## Computed volume per atom and band gap for crystals of space group P6_3/mmc

For 13 crystals of space group P6_3/mmc, the volume per atom and band gap were calculated with r2SCAN+rVV10 using the unnamed code, and the results are collected below. Mean atomic masses follow directly from the formulas and are not calculation results.

| crystal | volume per atom (Å³) | mean atomic mass (u) | band gap (eV) |
|---|---|---|---|
| Hf2S | 19.19 | 129.68 | 0.0 |
| MoTe2 | 25.68 | 117.05 | 0.9 |
| InSe | 29.56 | 96.90 | 0.8 |
| WS2 | 18.13 | 82.65 | 1.1 |
| GaSe | 24.58 | 74.35 | 1.5 |
| MoS2 | 18.08 | 53.36 | 1.0 |
| GaS | 21.59 | 50.89 | 1.9 |
| ZnO | 11.21 | 40.69 | 1.4 |
| KF | 22.55 | 29.05 | 5.8 |
| NaF | 14.55 | 20.99 | 6.3 |
| AlN | 9.67 | 20.49 | 4.0 |
| BN | 8.83 | 12.41 | 4.7 |
| NaH | 16.16 | 12.00 | 3.6 |

A higher mean atomic mass mostly goes with a larger volume per atom, though not in every case. Compared with GaSe, Hf2S has a higher mean atomic mass (129.68 u versus 74.35 u) and yet a smaller volume per atom (19.19 Å³ versus 24.58 Å³). InSe has the largest volume per atom (29.56 Å³) and BN the smallest volume per atom (8.83 Å³).